## Calculated volume per atom and density for crystals that contain bismuth

The table lists the volume per atom and density of 10 crystals that contain bismuth, calculated with PBEsol in the unnamed code. Mean atomic masses come from the formulas, not from the calculations.

\begin{tabular}{lrrr}
\hline
crystal & mean atomic mass (u) & volume per atom (Å³) & density (g/cm³) \\
\hline
BiTe (P6\_3/mmc) & 168.3 & 40.22 & 6.9 \\
BiTeBr (P3m1) & 138.8 & 34.37 & 6.7 \\
TlBiTe2 (R-3m) & 167.1 & 33.75 & 8.2 \\
AuBi (C2/m) & 203.0 & 26.31 & 12.8 \\
Ca3BiN (Pm-3m) & 68.6 & 22.73 & 5.0 \\
BiS (P4mm) & 120.5 & 21.84 & 9.2 \\
GaPtBi (Pnma) & 157.9 & 19.81 & 13.2 \\
BiB (CsCl type) & 109.9 & 18.12 & 10.1 \\
AlNi4Bi (Cmmm) & 78.5 & 13.70 & 9.5 \\
CoBiO3 (P4mm) & 63.2 & 11.19 & 9.4 \\
\hline
\end{tabular}

The volume per atom ranges from 11.19 Å³ for CoBiO3 to 40.22 Å³ for BiTe. On the whole, the mean atomic mass is higher where the volume per atom is larger.

One exception is BiTeBr compared with AuBi: a larger volume per atom (34.37 Å³ against 26.31 Å³), but a lower mean atomic mass (138.8 u against 203.0 u). Mean volume per atom: 36.11 Å³ for the 3 crystals that contain tellurium, 19.10 Å³ for the others.